**Values of maximum atomic spin moment and maximum gap near the Fermi level in a set of point defects in crystals that contain germanium**

We calculated the maximum atomic spin moment and maximum gap near the Fermi level of 8 point defects in crystals that contain germanium with LDA, using VASP, and list them in the following table. Before the property calculations, each structure was relaxed with PBE.

```
crystal    crystal structure                                      defect  max. spin moment of an atom (μB)  max. gap near the Fermi level (eV)
GeSnO4                Pmn2_1                Sn vacancy, cell of 23 atoms                              0.58                                 0.8
ZnCdGe2O6                 R3  Ge vacancy (site 1 of 2), cell of 39 atoms                              0.43                                 1.3
GeC7                   P-43m            H interstitial, cell of 65 atoms                              0.33                                 1.2
Ge2AsP                     –                             11.1% Si, sheet                              0.18                                 0.9
Al4GeO8                 C2/m                                    12.5% Zn                              0.17                                 3.3
Mg2SiGeO6                 R3                  In-doped, cell of 40 atoms                              0.07                                 3.6
Si3Ge3N8                  C2                  Ga-doped, cell of 28 atoms                              0.07                                 2.4
Si5GeN8                 R-3m  Si vacancy (6-fold site), cell of 27 atoms                              0.00                                 1.6
```

Across the table, a larger maximum atomic spin moment generally occurs with a smaller maximum gap near the Fermi level. Exceptions exist. One is the Ge vacancy in ZnCdGe2O6, whose maximum atomic spin moment of 0.43 μB is larger than the 0.18 μB of Ge2AsP with 11.1% Si, while its maximum gap near the Fermi level of 1.3 eV is larger than the 0.9 eV of Ge2AsP with 11.1% Si.